## The minimum direct gap and effective hole mass of crystals that contain silicon

None of the numbers below were measured. The minimum direct gap and effective hole mass of these 10 crystals that contain silicon were calculated with r2SCAN+rVV10 in VASP.

| crystal | minimum direct gap (eV) | hole mass (mₑ) |
|---|---|---|
| AlSiSe (R-3m) | 2.1 | 0.4 |
| Si7Sn (I-42m) | 0.8 | 0.2 |
| SiPS3 (Pc) | 1.9 | 1.6 |
| SiSe2 (Ibam) | 2.2 | 1.3 |
| Si5Sn (P2_1/m) | 0.4 | 0.2 |
| Si11Sn (C2) | 0.8 | 0.2 |
| Si7GeC8 (P3m1) | 3.7 | 0.6 |
| GeSiC2 (P-4m2) | 2.1 | 0.4 |
| Si2SnO6 (C2) | 4.2 | 2.9 |
| Si11Ge3 (Imm2) | 0.6 | 0.2 |

The minimum direct gap generally follows the effective hole mass. Crystals with a larger effective hole mass mostly show a larger minimum direct gap, even if not all of them do. The trend does not hold for SiPS3 and Si7GeC8. With 1.6 mₑ against 0.6 mₑ, SiPS3 is the one whose effective hole mass is larger, but its minimum direct gap is smaller (1.9 eV against 3.7 eV).